### Young's modulus, lattice parameter a and minimum direct gap of crystals of space group I-4m2: calculated values

The following table covers 6 crystals of space group I-4m2. The Young's modulus, lattice parameter a and minimum direct gap given there were calculated in ABINIT with LDA.

| crystal | Young's modulus (GPa) | a (Å) | minimum direct gap (eV) |
|---|---|---|---|
| Al3SbAs2 | 94 | 4.10 | 1.152 |
| Al2InAsP2 | 104 | 3.98 | 1.655 |
| Al3As2P | 111 | 3.93 | 1.700 |
| Al2GaAsP2 | 120 | 3.88 | 1.587 |
| Al2BAsP2 | 142 | 3.61 | 0.652 |
| ScAl2N3 | 192 | 3.17 | 2.389 |

The Young's modulus ranges from 94 GPa for Al3SbAs2 to 192 GPa for ScAl2N3. The Young's modulus and the lattice parameter a put the crystals in exactly opposite orders.